The table below lists the density and Drude plasma energy of 11 crystals of space group R-3m. All values were calculated with PBEsol in the unnamed code.

```
crystal,density (g/cm³),Drude plasma energy (eV)
Sc2GeS,4.333,2.983
Sc3N2,3.883,3.101
ZrTiC2,5.980,3.383
Nb2GaC,7.763,4.895
Li3In2,4.515,5.428
NiCu,9.433,5.432
Al2AsP,3.910,5.461
HfTaC2,13.822,6.271
TaSiB2,8.716,6.662
NiIr,16.759,7.543
NiRu,11.024,7.551
```

Of all crystals in the table, NiIr has the highest density, at 16.759 g/cm³, and Sc3N2 the lowest, at 3.883 g/cm³. In most pairs of crystals, the one with the higher Drude plasma energy also has the higher density. Al2AsP and ZrTiC2 go against this tendency: Al2AsP has the higher Drude plasma energy (5.461 eV against 3.383 eV), yet its density is lower, 3.910 g/cm³ against 5.980 g/cm³. NiCu and Al2AsP sit almost level in Drude plasma energy (5.432 eV and 5.461 eV), while their density values, 9.433 g/cm³ and 3.910 g/cm³, are well apart.